We calculated the lattice parameter a and density of 8 crystals with the Heusler structure that contain iridium with PET-OMat-S, using UPET, and the results are listed below. The mean atomic mass does not come out of the calculations but follows from the chemical formula.

| crystal | a (Å) | mean atomic mass (u) | density (g/cm³) |
|---|---|---|---|
| Dy2NiIr | 6.8005 | 143.98 | 12.163 |
| Al2RhIr | 6.0172 | 87.27 | 10.643 |
| LiIn2Ir | 6.5442 | 107.20 | 10.162 |
| LiGa2Ir | 6.1032 | 84.65 | 9.893 |
| Al2FeIr | 5.8965 | 75.51 | 9.785 |
| Y2NiIr | 6.8144 | 107.18 | 8.999 |
| Sc2ZnIr | 6.5574 | 86.88 | 8.186 |
| LiAl2Ir | 6.0368 | 63.28 | 7.642 |

If you compare pairs of crystals, the one with the larger lattice parameter a mostly also has the higher mean atomic mass. Compare LiGa2Ir with Al2RhIr: LiGa2Ir has a larger lattice parameter a (6.1032 Å versus 6.0172 Å), and still its mean atomic mass of 84.65 u is lower than the 87.27 u of Al2RhIr. Dy2NiIr and Y2NiIr have nearly the same lattice parameter a (6.8005 Å and 6.8144 Å), but their mean atomic mass differs clearly: 143.98 u against 107.18 u.